### Calculated shear modulus and elastic constant C44 of crystals of two elements

Listed are 10 crystals of two elements together with their shear modulus and elastic constant C44. The numbers come from calculations with LDA, run in VASP 6.6.1.

```
crystal	shear modulus (GPa)	C44 (GPa)
TlAg (P4/mmm)	4.2	4.24
PbTe (rock salt)	29.2	15.50
Mg2Pb (antifluorite)	25.3	28.18
LaSn3 (Cu3Au type)	34.7	44.28
LaH2 (fluorite)	32.2	47.48
YH2 (fluorite)	53.7	72.67
ZnO (rock salt)	75.4	88.42
Al3W2 (I4/mmm)	69.2	112.43
RuO2 (Pa-3)	171.1	187.20
BP (zinc blende)	167.9	193.19
```

Looking down the table, you will see that a higher elastic constant C44 mostly comes with a higher shear modulus, although not in every case. A case that breaks the pattern is PbTe. Its shear modulus of 29.2 GPa is higher than the 25.3 GPa of Mg2Pb, and yet its elastic constant C44, at 15.50 GPa, is lower than the 28.18 GPa of Mg2Pb. The shear modulus spans a range from 4.2 GPa for TlAg up to 171.1 GPa for RuO2, which mark the lowest and highest values in the set.